Calculated distance to the site's neighbours and change in volume per atom for point defects in crystals that contain tellurium

For 8 point defects in crystals that contain tellurium, distance to the site's neighbours and change in volume per atom were calculated with MACE-MPA-0+D3(BJ), using MACE. The results are collected below.

```
crystal     crystal structure                      defect  mean distance to neighbours (Å)  change in volume (%)
MoTeS                  P6_3mc   N-doped, cell of 24 atoms                            2.014                 -1.86
Mo2TeSe2S                P3m1   P-doped, cell of 24 atoms                            2.428                 -2.35
Mo2TeSe3                 P3m1                    16.7% Cl                            2.513                  0.03
Mo2TeS3                  Imm2  Re-doped, cell of 24 atoms                            2.601                  0.73
Zn2HgTe2Se               P3m1  Ga-doped, cell of 24 atoms                            2.637                  1.08
Zn4HgTe5                  R3m                      25% Al                            2.667                  0.50
Ga2TeSe                    Cm  Br-doped, cell of 36 atoms                            2.672                 -0.64
WMoTe2S2                 P3m1                      25% In                            3.284                  3.35
```

For most crystals, the larger the change in volume per atom, the larger the distance to the site's neighbours. Re-doped Mo2TeS3 and Br-doped Ga2TeSe go against this. Re-doped Mo2TeS3 has the larger change in volume per atom (0.73 % against -0.64 %), yet its distance to the site's neighbours, 2.601 Å, is smaller than that of Br-doped Ga2TeSe, 2.672 Å. No crystal in the table exceeds the distance to the site's neighbours of WMoTe2S2 with 25% In, 3.284 Å, and none falls below that of N-doped MoTeS, 2.014 Å.